## Table of band gap and electron affinity for films with (11-20) faces that contain sulfur

For 7 films with (11-20) faces that contain sulfur, the band gap and electron affinity were calculated with PBEsol+D3(BJ), using GPAW, and are summarised in the table. Relaxation of the structures had been carried out beforehand with PBE.

| crystal | crystal structure | film | band gap (eV) | electron affinity (eV) |
|---|---|---|---|---|
| ZnHg2SeS2(11-20) | P3m1 | 8.3 Å | 1.0 | 4.73 |
| Zn2SeS(11-20) | P3m1 | 4.0 Å | 3.0 | 3.08 |
| Cd2SeS(11-20) | P3m1 | 8.6 Å | 1.6 | 4.40 |
| Cd3TeSeS(11-20) | P3m1 | 8.8 Å | 1.3 | 4.35 |
| CdHgTeS(11-20) | P3m1 | 8.9 Å | 1.1 | 4.52 |
| ZnCdSeS(11-20) | P3m1 | 4.1 Å | 2.5 | 3.71 |
| MgZnSeS(11-20) | P3m1 | 6.1 Å | 2.6 | 3.49 |

The band gap and the electron affinity tend to move in opposite directions, a larger band gap usually being accompanied by a smaller electron affinity. The tendency does not hold for Cd2SeS(11-20) compared with Cd3TeSeS(11-20). With band gap values of 1.6 eV and 1.3 eV, their electron affinities are 4.40 eV and 4.35 eV, so the electron affinity of Cd2SeS(11-20) is larger. For Zn2SeS(11-20), a band gap of 3.0 eV is obtained, the largest in the table. The smallest, 1.0 eV, is obtained for ZnHg2SeS2(11-20).